# Films with (10-10) faces: minimum direct gap, electron affinity and ionisation energy

Using VASP with LDA, we obtained the minimum direct gap, electron affinity and ionisation energy of 8 films with (10-10) faces, listed in the table below. The crystal structures had been relaxed with r2SCAN before these calculations.

```
crystal          crystal structure              film  minimum direct gap (eV)  electron affinity (eV)  ionisation energy (eV)
CsCdBr3(10-10)            P6_3/mmc            19.8 Å                     2.77                    3.19                    5.95
LiAgCl2(10-10)                R-3m             8.6 Å                     1.80                    4.33                    6.13
CdS(10-10)                wurtzite             7.1 Å                     1.49                    4.69                    6.18
ZnPbSeS(10-10)              P6_3mc            10.2 Å                     1.27                    4.35                    5.47
GeSn(10-10)               wurtzite   3.7 Å, H-capped                     1.25                    3.72                    4.97
Ga6SbAs5(10-10)               P31m            18.2 Å                     0.57                    4.37                    4.94
SiGe(10-10)               wurtzite  16.9 Å, H-capped                     0.54                    3.83                    4.36
ZrHfC2(10-10)                 R-3m             3.8 Å                     0.43                    3.58                    3.87
```

The table shows a tendency for the minimum direct gap to rise along with the ionisation energy. CdS(10-10) and CsCdBr3(10-10) go against this tendency. CdS(10-10) has the higher ionisation energy (6.18 eV against 5.95 eV), yet its minimum direct gap, 1.49 eV, is smaller than that of CsCdBr3(10-10), 2.77 eV.